We calculate the mean nearest-neighbour distance and band gap of 6 crystals of space group P-4m2 that contain germanium with revTPSS in VASP 6.6.1, and the table below gives the results. We take the mean atomic mass from the formula, not from the calculations.

```
crystal	mean nearest-neighbour distance (Å)	mean atomic mass (u)	band gap (eV)
GeSnPb2	2.82	151.4	0.00
GeSn2Pb4C	2.67	143.9	0.00
Ti2Pt2SiGe	2.54	97.8	0.94
Ti2PdPtSiGe	2.53	83.0	0.85
Nb2Co2SiGe	2.42	67.4	1.00
Si3Ge	2.37	39.2	0.29
```

Sorted by mean nearest-neighbour distance, the crystals stand in exactly the same order as sorted by mean atomic mass, without exception. Of all entries, GeSnPb2 shows the largest mean nearest-neighbour distance (2.82 Å) and Si3Ge the smallest mean nearest-neighbour distance (2.37 Å).